The band gap and volume per atom of crystals that contain germanium

For this exercise, the band gap and volume per atom of 15 crystals that contain germanium were calculated with LDA, using VASP, and collected in the table below.

\begin{tabular}{lrrr}
\hline
crystal & structure & band gap (eV) & volume per atom (Å³) \\
\hline
GeH & P-3m1 & 0.89 & 16.18 \\
LaNi2Ge2 & I4/mmm & 0.00 & 16.45 \\
GeS2 & fluorite & 0.00 & 18.50 \\
ZnGeP2 & I-42d & 1.06 & 19.22 \\
Si7Ge & P-43m & 0.26 & 19.97 \\
SiGe & P4\_122 & 0.33 & 20.85 \\
GeSe & rock salt & 0.35 & 21.03 \\
Si3Ge5 & Cmm2 & 0.29 & 21.13 \\
Ge2Sn & antifluorite & 0.00 & 24.21 \\
GeSn2 & fluorite & 0.00 & 26.14 \\
HfGe & zinc blende & 0.08 & 26.44 \\
GaGeTe & R-3m & 0.02 & 26.51 \\
GeSb2Te4 & I-4m2 & 0.00 & 30.05 \\
RbGe & wurtzite & 0.00 & 30.08 \\
CsGeBr3 & cubic perovskite & 0.98 & 31.10 \\
\hline
\end{tabular}

With a volume per atom of 16.18 Å³, GeH was close to LaNi2Ge2 at 16.45 Å³. Their band gaps, however, were clearly apart, at 0.89 eV and 0.00 eV. Knowing the volume per atom of a crystal in this set did not tell us much about its band gap.